The change in volume per atom and distance to the site's neighbours given below were computed for 9 tin-doped crystals at the LAK level, with VASP used for all runs.

| crystal | crystal structure | defect | change in volume (%) | mean distance to neighbours (Å) |
|---|---|---|---|---|
| Al4Ag | P-6m2 | Sn-doped, cell of 40 atoms | 1.88 | 2.92 |
| GaInAsN | P3m1 | Sn-doped, cell of 32 atoms | 0.90 | 2.73 |
| Al3GaSb2P2 | P-4m2 | Sn-doped, cell of 32 atoms | 2.61 | 2.65 |
| MgAl3 | Cmmm | Sn-doped, cell of 32 atoms | 0.97 | 2.96 |
| BaAlSiH | P3m1 | Sn-doped, +0.5% biaxial strain in the (0001) plane, cell of 36 atoms | 0.69 | 1.92 |
| Al5InSb6 | Pm | Sn-doped, cell of 24 atoms | 2.78 | 2.93 |
| MnPtSb | half-Heusler | Sn-doped, cell of 24 atoms | −0.10 | 2.74 |
| SiGe | Imm2 | Sn-doped, cell of 32 atoms | 1.70 | 2.57 |
| Al3Ga3AsP5 | Pmm2 | Sn-doped, cell of 24 atoms | 3.59 | 2.63 |

No clear relation between distance to the site's neighbours and change in volume per atom is seen in this table. The smallest change in volume per atom is obtained for Sn-doped MnPtSb (−0.10 %) and the largest change in volume per atom for Sn-doped Al3Ga3AsP5 (3.59 %).